## Elastic constant C13, elastic constant C12, density and shear modulus across crystals of space group P-6m2 that contain phosphorus

For 16 crystals of space group P-6m2 that contain phosphorus, the elastic constant C13, elastic constant C12, density and shear modulus were computed at the PET-OMAD-S level with UPET. The table gives the results.

| crystal | C13 (GPa) | C12 (GPa) | density (g/cm³) | shear modulus (GPa) |
|---|---|---|---|---|
| RbBa2PCl2 | 10 | 20.51 | 3.71 | 14.8 |
| K2Be2AsP | 9 | 24.70 | 2.63 | 35.0 |
| Ba2Hf2P3Cl3 | 19 | 33.04 | 5.83 | 5.0 |
| La2Be3P4 | 40 | 33.25 | 3.64 | 30.8 |
| Ba2Cu2SbP | 33 | 44.16 | 6.03 | 27.9 |
| Cd4P2Se | 22 | 52.97 | 5.20 | 10.5 |
| In2SbP3 | 51 | 61.38 | 5.82 | 25.5 |
| Al4AsPS3 | 32 | 79.71 | 2.99 | 17.6 |
| Sc2Cd2P2C | 45 | 80.74 | 4.92 | 40.7 |
| Sc2Zn2P2C | 37 | 82.86 | 4.22 | 47.0 |
| Al4P2S3 | 31 | 84.90 | 2.65 | 22.7 |
| Ti2P4Te | 17 | 93.24 | 3.46 | 11.6 |
| TaNb4P5 | 149 | 108.10 | 7.57 | 102.5 |
| TaNb2P3 | 152 | 109.75 | 8.21 | 104.6 |
| Ta2NbP3 | 159 | 113.62 | 9.80 | 108.5 |
| Nb4PC2S | 156 | 117.12 | 7.12 | 111.2 |

Crystals with a higher elastic constant C13 mostly have a higher shear modulus as well. Al4AsPS3 and K2Be2AsP go against this tendency. Al4AsPS3 has the higher elastic constant C13 (32 GPa against 9 GPa), yet its shear modulus, 17.6 GPa, is lower than that of K2Be2AsP, 35.0 GPa. The 4 crystals that contain niobium have a mean shear modulus of 106.7 GPa, the others one of 24.1 GPa.